**Crystals of space group Pmm2: lattice parameter c, formation energy and volume per atom**

Using VASP at the SCAN level, we obtain the lattice parameter c, formation energy and volume per atom for 8 crystals of space group Pmm2. The table below summarizes them. The calculations do not produce the mean atomic mass. We obtain it from the formula.

```
crystal      c (Å)  mean atomic mass (u)  formation energy (eV/atom)  volume per atom (Å³)
TaVN2       4.8899                  65.0                      -1.283                 9.665
KNaNb2O6    5.7357                  34.4                      -2.694                12.951
TiVN2       4.8727                  31.7                      -1.447                 9.105
Si2Ge3Sn2C  5.5579                  65.4                       0.284                21.306
NbMoCN      5.0930                  53.7                      -0.628                10.703
Mo2AsP      5.6985                  74.4                      -0.451                15.078
GaInSbAs    6.1387                  95.3                      -0.211                28.494
SiGeSn2     6.1121                  84.5                       0.140                27.816
```

Crystals with a higher mean atomic mass mostly have a higher formation energy as well. GaInSbAs and Si2Ge3Sn2C depart from the trend. With a mean atomic mass of 95.3 u, GaInSbAs exceeds Si2Ge3Sn2C (65.4 u), yet the formation energy of GaInSbAs, -0.211 eV/atom, is lower than that of Si2Ge3Sn2C, 0.284 eV/atom. For the formation energy, Si2Ge3Sn2C marks the upper end of the table at 0.284 eV/atom, and KNaNb2O6 marks the lower end at -2.694 eV/atom. Calculations of this kind do not show whether all of these crystals can be made. Some of them exist only on paper.